**Table of crystals of three elements with their formation energy and mean nearest-neighbour distance**

Below you'll find formation energy and mean nearest-neighbour distance for 10 crystals of three elements. These are calculated values (SevenNet-0+D3(BJ), run in SevenNet 0.13.0). The mean atomic mass doesn't come out of the calculations at all. It is fixed by the formula.

```
crystal,mean atomic mass (u),formation energy (eV/atom),mean nearest-neighbour distance (Å)
Ta5NbO15 (P1),58.9,-2.763,1.9403
ScNbO4 (P2/c),33.6,-3.093,1.9627
Mg2Zn3O5 (R3m),32.5,-1.977,1.9824
SrTeO3 (P2_1/m),52.6,-2.056,2.0387
GaAlN2 (P4/mmm),31.2,-0.832,2.0547
GaIn3O6 (R3),51.0,-1.722,2.0652
Sc3Al2N5 (C2/m),25.9,-1.753,2.1072
ScIn3O6 (R3),48.5,-2.156,2.1165
ZnCd2Te3 (Imm2),112.2,-0.371,2.7024
SbSeI (Pnma),109.2,-0.500,2.8184
```

Crystals with a higher formation energy mostly have a larger mean nearest-neighbour distance as well, though not in every case. GaAlN2 doesn't fit that tendency. Its formation energy is higher than that of ScIn3O6 (-0.832 eV/atom against -2.156 eV/atom), yet its mean nearest-neighbour distance is smaller (2.0547 Å against 2.1165 Å). Of all the crystals listed, SbSeI has the largest mean nearest-neighbour distance and Ta5NbO15 the smallest mean nearest-neighbour distance: 2.8184 Å and 1.9403 Å, respectively.